Crystals that contain boron: density and mean nearest-neighbour distance

For 10 crystals that contain boron, the density and mean nearest-neighbour distance below were calculated with PET-OMAD-S in UPET. The mean atomic mass needs no calculation of the crystal. The formula gives it.

| crystal | structure | density (g/cm³) | mean atomic mass (u) | mean nearest-neighbour distance (Å) |
|---|---|---|---|---|
| Al3BN4 | Pm | 3.3 | 18.47 | 1.73 |
| FeB4 | Pnnm | 4.7 | 19.82 | 1.76 |
| PdB3P3 | Amm2 | 3.5 | 33.11 | 1.83 |
| KAu2BN2 | I4/mmm | 8.8 | 78.64 | 1.96 |
| GaAg2BSe3S | P1 | 5.7 | 70.66 | 2.17 |
| AlBAs2 | P3m1 | 4.3 | 46.91 | 2.19 |
| Ti5SiB2 | I4/mcm | 4.6 | 36.13 | 2.27 |
| InB2Bi2As | Cm | 7.9 | 104.89 | 2.28 |
| Re2B | I4/mcm | 18.6 | 127.74 | 2.32 |
| Al5B2Sb2As5 | R3m | 4.3 | 55.33 | 2.35 |

At 2.35 Å, the mean nearest-neighbour distance of Al5B2Sb2As5 is the largest. At 1.73 Å, that of Al3BN4 is the smallest. As a tendency, the mean nearest-neighbour distance is larger where the mean atomic mass is higher. Compare KAu2BN2 and Ti5SiB2: KAu2BN2 has the higher mean atomic mass (78.64 u, 36.13 u), but the smaller mean nearest-neighbour distance (1.96 Å, 2.27 Å).